Oxygen vacancies in crystals that contain oxygen: maximum shift of a host atom and outward shift of the neighbours

We calculated the maximum shift of a host atom and outward shift of the neighbours of 18 oxygen vacancies in crystals that contain oxygen with PET-OMat-S in UPET 0.3.1, and the results are listed below.

| crystal | crystal structure | defect | max. shift of a host atom (Å) | mean outward shift of neighbours (Å) |
|---|---|---|---|---|
| SiO2 | P4_12_12 | O vacancy, cell of 23 atoms | 0.82 | -0.301 |
| ZrTiGe2O8 | C222 | O vacancy (next to 2 Ge, 2 O and 1 Ti), cell of 35 atoms | 0.80 | 0.070 |
| CaCrO4 | I4_1/amd | O vacancy, cell of 35 atoms | 0.71 | 0.706 |
| HfGeO4 | Cmmm | O vacancy (next to 1 Ge and 2 Hf), cell of 23 atoms | 0.54 | -0.104 |
| AlGaCu2O4 | P-3m1 | O vacancy (next to 3 Al and 1 Cu), cell of 31 atoms | 0.54 | -0.141 |
| W3MoO12 | P4 | O vacancy (site 3 of 6), cell of 31 atoms | 0.36 | 0.363 |
| Ge3SnO8 | P2 | O vacancy (site 3 of 4), cell of 23 atoms | 0.30 | -0.052 |
| Ti3VO8 | C2/m | O vacancy (site 1 of 3), cell of 35 atoms | 0.30 | 0.217 |
| HfSi2SnO8 | I-4m2 | O vacancy (2-fold site), cell of 35 atoms | 0.27 | -0.249 |
| Si3GeO8 | C2/m | O vacancy (site 3 of 3), cell of 35 atoms | 0.25 | 0.003 |
| Na3VO4 | I-42m | O vacancy, cell of 31 atoms | 0.20 | 0.202 |
| HfTiPb2O6 | Pmm2 | O vacancy (next to 2 Hf), cell of 29 atoms | 0.16 | 0.026 |
| NaCoO2 | R-3m | O vacancy, cell of 27 atoms | 0.16 | 0.055 |
| Al2O3 | C2/m | O vacancy (site 2 of 3), cell of 29 atoms | 0.15 | -0.075 |
| La2O3 | P-3m1 | O vacancy (4-fold site), +1.5% biaxial strain in the (0001) plane, cell of 29 atoms | 0.13 | 0.081 |
| CuO | P4_2/mmc | O vacancy, cell of 31 atoms | 0.12 | -0.108 |
| ZrO2 | P4_2/nmc | O vacancy, cell of 23 atoms | 0.10 | -0.053 |
| CdO | rock salt | O vacancy, cell of 31 atoms | 0.02 | -0.002 |

- The outward shift of the neighbours ranges from -0.301 Å for the O vacancy in SiO2 up to 0.706 Å for the O vacancy in CaCrO4.
- We looked for a connection between the maximum shift of a host atom and the outward shift of the neighbours in these data, but there is no clear one.
- The mean outward shift of the neighbours is -0.182 Å among the 3 crystals that contain silicon, compared with 0.079 Å among the rest.